The minimum direct gaps of 8 crystals of space group R-3m that contain oxygen in this table come from SCAN calculations in GPAW 26.7.0. Atomic positions and cells were first relaxed with PBEsol. The atomic mass column is taken from the chemical formula alone.

```
crystal  mean atomic mass (u)  minimum direct gap (eV)
InCuO2                   52.6                      1.2
ZrSiO4                   30.6                      2.0
ZrTiO4                   33.8                      2.3
LiCoO2                   24.5                      2.5
LaCuO2                   58.6                      2.8
MgZnO2                   30.4                      3.6
ZrHfO4                   55.6                      4.2
LiGaO2                   27.2                      4.9
```

The largest minimum direct gap belongs to LiGaO2 (4.9 eV), the smallest to InCuO2 (1.2 eV). Sorting by the minimum direct gap leaves the mean atomic mass without a clear pattern.